### Crystals of space group P4/mmm that contain oxygen: band gaps

Calculated band gaps of 10 crystals of space group P4/mmm that contain oxygen. Method r2SCAN, program VASP. Crystal structures relaxed with PBEsol before these calculations. Mean atomic mass comes from the formula alone.

| crystal | mean atomic mass (u) | band gap (eV) |
|---|---|---|
| Ba2SrHf3O9 | 69.4 | 4.20 |
| Lu2ScAlO6 | 51.8 | 3.11 |
| Ti2MnPbO6 | 45.4 | 2.22 |
| NbInSn2O6 | 54.1 | 1.49 |
| Lu2YBiO6 | 74.4 | 0.62 |
| La2NiSnO6 | 55.1 | 0.25 |
| ZrNbPb2O6 | 69.5 | 0.00 |
| VRuBi2O6 | 66.6 | 0.00 |
| V2InAgO6 | 42.1 | 0.00 |
| Sr2TiRuO6 | 42.0 | 0.00 |

Similar mean atomic mass, different band gap: Ba2SrHf3O9 has 69.4 u and 4.20 eV, ZrNbPb2O6 has 69.5 u and 0.00 eV. Band gap shows no clear dependence on mean atomic mass among these crystals.